### Computed density, mean nearest-neighbour distance and band gap for a set of crystals of space group R-3

Listed below are 8 crystals of space group R-3 with their density, mean nearest-neighbour distance and band gap. All values were computed with rev-vdW-DF2 using VASP.

```
crystal,density (g/cm³),mean nearest-neighbour distance (Å),band gap (eV)
Sn2S3O12,3.7,1.5712,2.76
Si3SnO6,3.8,1.8509,1.06
GeSnO3,5.1,2.0227,2.68
MgSnO3,5.5,2.0549,2.67
Sn2O3,5.5,2.1053,2.44
CdSnO3,7.0,2.1065,1.00
CrBr3,4.6,2.5026,1.32
TiW2Se6,7.9,2.5433,0.00
```

- TiW2Se6 shows the highest density of the set, 7.9 g/cm³, and Sn2S3O12 the lowest, 3.7 g/cm³.
- Crystals with a higher density tend to have a larger mean nearest-neighbour distance as well.
- An exception is MgSnO3. With a higher density than CrBr3 (5.5 g/cm³ and 4.6 g/cm³), it has the smaller mean nearest-neighbour distance (2.0549 Å and 2.5026 Å).